Computed minimum optical phonon frequency and volume per atom for crystals that contain strontium

The following table holds minimum optical phonon frequency and volume per atom of 12 crystals that contain strontium, as computed with MACE-MPA-0 in MACE. The column of mean atomic mass comes from the chemical formula alone.

| crystal | min. optical phonon at Γ (cm⁻¹) | mean atomic mass (u) | volume per atom (Å³) |
|---|---|---|---|
| Ba2Sr2Si5Sn3 (Cm) | 35 | 78.9 | 28.22 |
| Sr3BAsO3 (P6_3/mmc) | 63 | 49.6 | 19.72 |
| SrAu2SnO4 (P-3m1) | 34 | 83.0 | 17.75 |
| SrLaInO4 (I4mm) | -104 | 57.9 | 15.65 |
| Sr2RuBiO6 (Fm-3m) | -194 | 58.1 | 15.18 |
| Sr2NbAuO6 (Fm-3m) | -181 | 56.1 | 14.12 |
| Sr2ZrRuO6 (C2/m) | 60 | 46.4 | 13.48 |
| Sr2CaTa3O9 (Cmmm) | -114 | 60.1 | 13.26 |
| Sr2ScRuO6 (Fm-3m) | -124 | 41.7 | 13.15 |
| SrSc2ZrO6 (P4/mmm) | -247 | 36.5 | 13.03 |
| Sr2OsGeO6 (Fm-3m) | -146 | 53.4 | 12.23 |
| SrZrAl2O6 (I-42m) | -240 | 32.9 | 10.46 |

The minimum optical phonon frequency is highest for Sr3BAsO3 (63 cm⁻¹) and lowest for SrSc2ZrO6 (-247 cm⁻¹). The volume per atom and the minimum optical phonon frequency tend to rise together here: a larger volume per atom usually comes with a higher minimum optical phonon frequency. Not every pair follows the pattern. For SrLaInO4 and Sr2ZrRuO6, the volumes per atom are 15.65 Å³ and 13.48 Å³, so SrLaInO4 has the larger volume per atom, yet the minimum optical phonon frequencies are -104 cm⁻¹ and 60 cm⁻¹, and the minimum optical phonon frequency of SrLaInO4 is the lower one. One more counterexample comes from Sr2RuBiO6 and Sr2CaTa3O9. For volume per atom, we get 15.18 Å³ for Sr2RuBiO6 and 13.26 Å³ for Sr2CaTa3O9. For minimum optical phonon frequency, we get -194 cm⁻¹ for Sr2RuBiO6 and -114 cm⁻¹ for Sr2CaTa3O9. So Sr2RuBiO6 has the larger volume per atom but the lower minimum optical phonon frequency. Sr2CaTa3O9 matches SrSc2ZrO6 closely in volume per atom (13.26 Å³ against 13.03 Å³) but not in minimum optical phonon frequency, where it has -114 cm⁻¹ against -247 cm⁻¹.

In the phonon table, a minus sign marks an imaginary frequency. Such a frequency shows that the crystal is not stable in the form given here.